Calculated longitudinal speed of sound and effective electron mass across crystals of space group R-3

We compute the longitudinal speed of sound and effective electron mass of 13 crystals of space group R-3 with PBE, using VASP 6.6.1, and collect the results in the table.

| crystal | longitudinal speed of sound (km/s) | electron mass (mₑ) |
|---|---|---|
| Sc2AlBiO6 | 6.48 | 1.67 |
| ZnGeCl6 | 3.79 | 0.54 |
| ZnSnCl6 | 3.55 | 0.53 |
| ZnPbCl6 | 3.01 | 0.57 |
| ZnSiCl6 | 4.15 | 0.53 |
| Li2NbVO6 | 8.14 | 0.57 |
| CaSnBi2O6 | 4.24 | 0.57 |
| Li2NbSbO6 | 7.42 | 0.69 |
| MgSnO3 | 6.66 | 0.28 |
| Li2TaNbO6 | 6.84 | 0.63 |
| CaSc2SnO6 | 7.11 | 0.66 |
| Cs2SnH6O6 | 2.56 | 0.44 |
| Al3GaO6 | 8.80 | 0.36 |

The longitudinal speed of sound ranges from 2.56 km/s for Cs2SnH6O6 to 8.80 km/s for Al3GaO6. Across the table, the longitudinal speed of sound gives no clear guide to the effective electron mass. Replacing the element by the next one down its group, as in ZnSiCl6 4.15 km/s, ZnGeCl6 3.79 km/s, ZnSnCl6 3.55 km/s, ZnPbCl6 3.01 km/s, decreases the longitudinal speed of sound each time. Calculations of this kind do not show whether all of these crystals can be made, and some of them exist only on paper.